For 9 hafnium vacancies, the maximum gap near the Fermi level and maximum shift of a host atom below were calculated with PBE+D3(BJ) using VASP 6.6.1.

| crystal | crystal structure | defect | max. gap near the Fermi level (eV) | max. shift of a host atom (Å) |
|---|---|---|---|---|
| HfNCl | R-3m | Hf vacancy, cell of 23 atoms | 2.1 | 0.15 |
| HfPtSe2S2 | Pm | Hf vacancy, cell of 23 atoms | 0.3 | 0.47 |
| Zr2Hf2Se7S | Pm | Hf vacancy (next to 1 S and 5 Se), cell of 23 atoms | 0.6 | 0.70 |
| HfS2 | CdI2 type | Hf vacancy, cell of 26 atoms | 1.1 | 0.84 |
| Hf4Se7S | Cm | Hf vacancy (site 3 of 4), cell of 23 atoms | 0.4 | 0.85 |
| Zr2Hf3S10 | P-3m1 | Hf vacancy (site 2 of 2), cell of 44 atoms | 0.6 | 0.95 |
| Hf3SeS5 | Cm | Hf vacancy (next to 4 S and 2 Se), cell of 26 atoms | 1.0 | 1.01 |
| ZrHf2Se3S3 | P3m1 | Hf vacancy (site 1 of 2), cell of 35 atoms | 0.4 | 1.07 |
| Hf2SeS3 | P3m1 | Hf vacancy (next to 6 S), cell of 23 atoms | 0.6 | 1.26 |

In this table, the maximum shift of a host atom does not follow the maximum gap near the Fermi level in any clear way. The largest maximum gap near the Fermi level belongs to the Hf vacancy in HfNCl (2.1 eV), the smallest maximum gap near the Fermi level to the Hf vacancy in HfPtSe2S2 (0.3 eV).